Calculated band gaps of crystals of three elements

Listed below are 13 crystals of three elements with their band gaps. The values were calculated in VASP at the optB88-vdW level. The geometries used here came from an earlier relaxation with PBEsol. The mean atomic mass in the table was not a result of the calculations but followed from the formula.

```
crystal,structure,mean atomic mass (u),band gap (eV)
Li8ZrO6,R-3,16.2,5.1
Si2GeO6,C2,25.0,4.7
ZrSiO4,P-3m1,30.6,3.7
AlBN2,Cm,16.5,3.1
Al2CO,P-6m2,20.5,1.9
NaNbO3,P4/mbm,32.8,1.7
MnCdSe2,C2/m,81.3,0.2
Zr5HfN6,Pmmm,59.9,0.0
Mn2ZnS3,C2/c,45.2,0.0
Li4BiH4,I4/m,26.8,0.0
SrRuO3,cubic perovskite,47.3,0.0
NbCoCu,Imma,71.8,0.0
YCo4B,P6/mmm,55.9,0.0
```

In most cases, a larger band gap went with a lower mean atomic mass. One counterexample was MnCdSe2, whose band gap of 0.2 eV was larger than that of Mn2ZnS3, at 0.0 eV. Its mean atomic mass, 81.3 u, was nevertheless higher than the 45.2 u found for Mn2ZnS3. Splitting the table into the 6 crystals that contain oxygen and the rest gave mean band gaps of 2.9 eV and 0.5 eV.